# Computed band gap and maximum atomic spin moment for crystals that contain chromium

For 11 crystals that contain chromium, the band gap and maximum atomic spin moment were calculated with PBE using CP2K. The results are tabulated below. The crystal structures had been relaxed with r2SCAN before these calculations. No calculation was needed for the mean atomic mass, which followed from the formula.

\begin{tabular}{lrrr}
\hline
crystal & band gap (eV) & mean atomic mass (u) & max. spin moment of an atom (μB) \\
\hline
Cr2O3 (R-3c) & 1.8 & 30.40 & 2.90 \\
NbCrO4 (Cmcm) & 1.1 & 34.82 & 2.96 \\
CrPO4 (Cmcm) & 1.0 & 24.49 & 3.01 \\
NaCrSe2 (R-3m) & 0.8 & 58.23 & 3.39 \\
VCrO4 (Cmcm) & 0.8 & 27.82 & 2.91 \\
CrF2 (P2\_1/c) & 0.7 & 30.00 & 4.06 \\
CrAsO4 (Cmcm) & 0.7 & 31.82 & 2.99 \\
CrNiO4 (Cmcm) & 0.5 & 29.11 & 1.48 \\
ZrCrO3 (Pnma) & 0.4 & 38.24 & 3.92 \\
Cr4Se3S3 (R3) & 0.3 & 54.11 & 3.17 \\
CrWO6 (P4/mmm) & 0.0 & 41.48 & 0.02 \\
\hline
\end{tabular}

No clear relation between the maximum atomic spin moment and the mean atomic mass appeared in this table.